Calculated band gap and minimum optical phonon frequency of crystals that contain oxygen

Below are band gap and minimum optical phonon frequency for 8 crystals that contain oxygen, as obtained from calculations with PBEsol in VASP.

```json
[
  {"crystal": "NaYO2", "structure": "R-3m", "band gap (eV)": 4.4, "min. optical phonon at Γ (cm⁻¹)": 131.7},
  {"crystal": "SrZrCO", "structure": "P3m1", "band gap (eV)": 1.5, "min. optical phonon at Γ (cm⁻¹)": 115.0},
  {"crystal": "ScGaBi2O6", "structure": "R-3", "band gap (eV)": 2.6, "min. optical phonon at Γ (cm⁻¹)": 99.5},
  {"crystal": "BaSrTa2O6", "structure": "Fm-3m", "band gap (eV)": 0.0, "min. optical phonon at Γ (cm⁻¹)": 86.1},
  {"crystal": "CuAgO", "structure": "Cmme", "band gap (eV)": 0.3, "min. optical phonon at Γ (cm⁻¹)": 33.7},
  {"crystal": "AlInCd2O5", "structure": "P6_3/mmc", "band gap (eV)": 0.2, "min. optical phonon at Γ (cm⁻¹)": -55.2},
  {"crystal": "Ag3NO4", "structure": "P-43n", "band gap (eV)": 0.0, "min. optical phonon at Γ (cm⁻¹)": -60.8},
  {"crystal": "YTiO3", "structure": "cubic perovskite", "band gap (eV)": 0.0, "min. optical phonon at Γ (cm⁻¹)": -113.3}
]
```

A higher minimum optical phonon frequency mostly goes with a larger band gap in this table. BaSrTa2O6 and AlInCd2O5 do not follow this tendency. BaSrTa2O6 has the higher minimum optical phonon frequency (86.1 cm⁻¹ against -55.2 cm⁻¹), but its band gap is smaller (0.0 eV against 0.2 eV).

In the phonon table, negative frequencies stand for imaginary ones. An imaginary frequency means that the structure is not stable in this form.